Calculated effective hole mass and Debye temperature for crystals of three elements

For 18 crystals of three elements, the effective hole mass and Debye temperature below were calculated with LDA in CP2K 2026.2.

| crystal | structure | hole mass (mₑ) | elastic Debye temperature (K) |
|---|---|---|---|
| ZnCdTe2 | P3m1 | 0.18 | 192.0 |
| ScInN2 | P-4m2 | 1.06 | 399.6 |
| CsLaTe2 | R-3m | 0.39 | 170.9 |
| Al2SbAs | P3m1 | 0.24 | 330.4 |
| Al2GeSe | I-42d | 0.52 | 353.5 |
| Al4SbAs3 | Cm | 0.23 | 363.2 |
| MgSnO3 | R-3 | 1.92 | 574.4 |
| Al4AsP3 | I-42m | 0.32 | 500.2 |
| Al2AsP | Pmn2_1 | 0.45 | 458.2 |
| CdSiAs2 | I-42d | 0.11 | 302.3 |
| Ga7AsP6 | R3m | 0.22 | 427.4 |
| Ga4AsP3 | I-42m | 0.17 | 415.1 |
| YInO3 | R3c | 1.95 | 431.1 |
| InBN2 | P-4m2 | 0.33 | 668.5 |
| Zn5HgS6 | P3m1 | 0.48 | 309.1 |
| Al4SbAs3 | P-43m | 0.21 | 363.1 |
| KInSe2 | I4/mcm | 0.72 | 203.8 |
| Si3SnC2 | P321 | 0.32 | 653.4 |

Knowing the Debye temperature of a crystal in this table says little about its effective hole mass. Ga7AsP6 and YInO3 have nearly the same Debye temperature (427.4 K and 431.1 K) but clearly different effective hole mass: 0.22 mₑ against 1.95 mₑ.